## Maximum atomic spin moment and degree of spin polarisation near the Fermi level in a set of crystals of space group P-3m1 that contain tellurium

The following table holds calculated values. It gives the maximum atomic spin moment and degree of spin polarisation near the Fermi level for 8 crystals of space group P-3m1 that contain tellurium. The calculations used PBE in FLEUR. The structures used here were not relaxed with the same method. Their relaxation had been done with PBEsol. The column for mean atomic mass needs no calculation. It is taken from the chemical formula.

```
crystal,mean atomic mass (u),max. spin moment of an atom (μB),degree of spin polarisation (%)
MnCrTe2,90.53,3.615,2
MnCdTe2,105.64,4.121,5
CrFeTe2,90.76,3.044,75
CrCoTe2,91.53,3.168,3
V2Ge2Te5,98.35,2.007,95
MnPdTe2,104.14,3.562,18
CrPtTe2,125.57,3.013,6
MnZnTe2,93.88,4.025,1
```

Crystals with a larger maximum atomic spin moment mostly have a lower degree of spin polarisation near the Fermi level. Compare MnCdTe2 with MnCrTe2. The maximum atomic spin moment is larger for MnCdTe2 (4.121 μB against 3.615 μB). The degree of spin polarisation near the Fermi level is higher for MnCdTe2 (5 % against 2 %). This runs against the tendency.

The 4 crystals that contain manganese have a mean degree of spin polarisation near the Fermi level of 6 %. The remaining crystals have a mean of 45 %. CrFeTe2 has a maximum atomic spin moment of 3.044 μB, close to the 3.013 μB of CrPtTe2. Its degree of spin polarisation near the Fermi level of 75 % is clearly apart from the 6 % of CrPtTe2. The degree of spin polarisation near the Fermi level ranges from 1 % for MnZnTe2 to 95 % for V2Ge2Te5.